The table below lists electronic permittivity, density, minimum optical phonon frequency and minimum direct gap for 12 crystals of space group P2_1/c, calculated with PBEsol in the unnamed plane-wave code.

| crystal | electronic relative permittivity | density (g/cm³) | min. optical phonon at Γ (cm⁻¹) | minimum direct gap (eV) |
|---|---|---|---|---|
| TiSiO4 | 5.904 | 4.29 | -86.98 | 1.5 |
| BaSnS2 | 7.783 | 4.74 | 23.64 | 1.7 |
| NbSbO4 | 6.168 | 5.68 | 51.41 | 2.1 |
| SiGeO4 | 4.813 | 5.69 | 166.91 | 2.2 |
| ScTaPb2O6 | 6.742 | 9.27 | -25.42 | 2.6 |
| ZrSiO4 | 4.764 | 5.06 | -101.94 | 2.7 |
| GeO2 | 3.117 | 4.08 | -70.14 | 3.1 |
| ZrO2 | 5.309 | 5.87 | 107.09 | 3.6 |
| HfO2 | 4.949 | 10.20 | 115.98 | 4.0 |
| MgSc2GeO6 | 4.601 | 4.72 | 107.28 | 4.4 |
| SiO2 | 2.469 | 2.55 | 20.84 | 5.7 |
| CO2 | 3.439 | 3.28 | -210.38 | 6.3 |

Minimum direct gap ranges from 1.5 eV for TiSiO4 to 6.3 eV for CO2. In most cases, the crystal with the larger minimum direct gap has the lower electronic permittivity. The tendency breaks for ScTaPb2O6 and TiSiO4. Although the minimum direct gap of ScTaPb2O6 (2.6 eV) is larger than that of TiSiO4 (1.5 eV), the electronic permittivity of ScTaPb2O6 (6.742) is higher than that of TiSiO4 (5.904). In the series CO2 6.3 eV, SiO2 5.7 eV, GeO2 3.1 eV, only one element changes, down a group, and minimum direct gap decreases each time. In this table an imaginary frequency is listed as a negative number. Any such entry shows that the structure, as given, is not stable.